## Table of surface energy, ionisation energy, minimum direct gap and electron affinity for films that contain selenium

The table lists 12 films that contain selenium. For each one it gives the surface energy, ionisation energy, minimum direct gap and electron affinity. All values were calculated with r2SCAN in the unnamed plane-wave code.

| crystal | crystal structure | film | surface energy (J/m²) | ionisation energy (eV) | minimum direct gap (eV) | electron affinity (eV) |
|---|---|---|---|---|---|---|
| Bi2SeO6(110) | Ccce | 8.0 Å | 0.28 | 6.9 | 3.1 | 3.727 |
| Ag2SeO4(001) | Fddd | 15.7 Å | 0.37 | 6.5 | 1.1 | 5.377 |
| Zn2BeSe2S(11-20) | P3m1 | 3.8 Å | 0.26 | 6.4 | 3.6 | 2.813 |
| ZnCdSeS(11-20) | R3m | 6.0 Å | 0.36 | 6.1 | 2.2 | 3.826 |
| Zn3Hg2SeS4(11-20) | R3m | 7.9 Å | 0.30 | 6.1 | 1.7 | 4.324 |
| Cd5SeS4(11-20) | R3m | 6.2 Å | 0.47 | 6.1 | 2.1 | 3.959 |
| Hg2SeS(11-20) | P3m1 | 6.4 Å | 0.21 | 5.9 | 1.3 | 4.528 |
| Ag2SiSe3(100) | Cmc2_1 | 12.0 Å | 0.12 | 5.7 | 1.6 | 4.076 |
| Cd2Hg3Te3Se2(010) | Cm | 9.2 Å | 0.20 | 5.4 | 1.2 | 4.263 |
| Cd2SeS(100) | P4/nmm | 4.0 Å | 0.46 | 5.4 | 1.2 | 4.170 |
| Cu2SiSe3(010) | Cc | 11.6 Å | 0.38 | 5.3 | 0.9 | 4.804 |
| Sr5TeSe4(001) | I4/m | 6.3 Å | 0.37 | 4.8 | 2.9 | 1.948 |

As a rule, a larger electron affinity comes with a smaller minimum direct gap. There may be exceptions. Take Zn3Hg2SeS4(11-20) and Cd2SeS(100). The electron affinity of Zn3Hg2SeS4(11-20) is larger (4.324 eV vs. 4.170 eV), but its minimum direct gap is larger (1.7 eV vs. 1.2 eV). This goes against the trend. The minimum direct gap spans from 0.9 eV for Cu2SiSe3(010) to 3.6 eV for Zn2BeSe2S(11-20). Group the crystals by whether they contain zinc. The 3 that do have a mean minimum direct gap of 2.5 eV. Those that do not have a mean of 1.7 eV.